**Crystals that contain tellurium: minimum direct gaps**

Using HSE06@PBE in GPAW 26.7.0, I worked out the minimum direct gaps for 16 crystals that contain tellurium, and these calculated values make up the table below. Before these calculations, the structures were relaxed using a different method, PBEsol. The mean atomic mass was not calculated but simply worked out from each formula.

```
crystal	structure	mean atomic mass (u)	minimum direct gap (eV)
SnPb3Te2Se2	C2/m	144	0.498
Cd2HgTe3	I-4m2	135	0.888
Cd4HgTe5	Imm2	129	1.107
ZnPbTeSe	P3m1	120	1.891
Zn2CdTe3	I-4m2	104	1.868
Zn3Cd3Te5S	Cm	100	1.450
Rb2Te	antifluorite	100	2.912
NaGaTe2	I4/mcm	87	0.844
Zn3Te2S	P3m1	81	1.234
MgZnBeTe3	P3m1	80	2.713
Na2Ag2TeSe	P4mm	78	0.948
Mg5HgTe2Se3S	Cm	71	2.217
K3TeF	Pm-3m	53	3.388
BaMgCdTeO6	F-43m	50	1.880
Li2Te	antifluorite	47	4.036
Al6TeO12	R-3	25	5.258
```

Al6TeO12 comes out with the largest minimum direct gap in the table, 5.258 eV, whilst SnPb3Te2Se2 has the smallest minimum direct gap, 0.498 eV. In most cases a larger minimum direct gap goes with a lower mean atomic mass. One exception concerns ZnPbTeSe and Na2Ag2TeSe. The minimum direct gap is larger for ZnPbTeSe (1.891 eV) than for Na2Ag2TeSe (0.948 eV), while the mean atomic mass of ZnPbTeSe, at 120 u, is higher than that of Na2Ag2TeSe, at 78 u. Zn2CdTe3 and BaMgCdTeO6 have almost the same minimum direct gap (1.868 eV and 1.880 eV), but their mean atomic mass differs clearly, at 104 u and 50 u.